Calculated minimum optical phonon frequency and band gap for crystals of space group R-3m

This table holds minimum optical phonon frequency and band gap of 13 crystals of space group R-3m, each computed with optB88-vdW using CP2K 2026.2.

| crystal | min. optical phonon at Γ (cm⁻¹) | band gap (eV) |
|---|---|---|
| LaTlTe2 | 42.3 | 0.94 |
| CoPtO2 | 156.6 | 0.00 |
| CuScO2 | 113.3 | 2.12 |
| LiAlS2 | 182.5 | 2.57 |
| HgPbTe2 | 36.3 | 0.00 |
| Sr2PCl | 98.0 | 1.47 |
| SrHg2As2 | 31.7 | 0.00 |
| AlIn | 38.1 | 0.00 |
| In2Te3 | −29.5 | 0.00 |
| CdCl2 | 129.5 | 3.21 |
| CsLaTe2 | 54.7 | 1.52 |
| Bi2S3 | 41.8 | 0.53 |
| LiCoO2 | 243.9 | 1.27 |

In most cases a larger band gap comes with a higher minimum optical phonon frequency. LaTlTe2 and CoPtO2 run against this: LaTlTe2 has the larger band gap (0.94 eV against 0.00 eV), yet its minimum optical phonon frequency is lower, 42.3 cm⁻¹ against 156.6 cm⁻¹.

Any frequency listed below zero is imaginary, which means this form of the structure is not stable.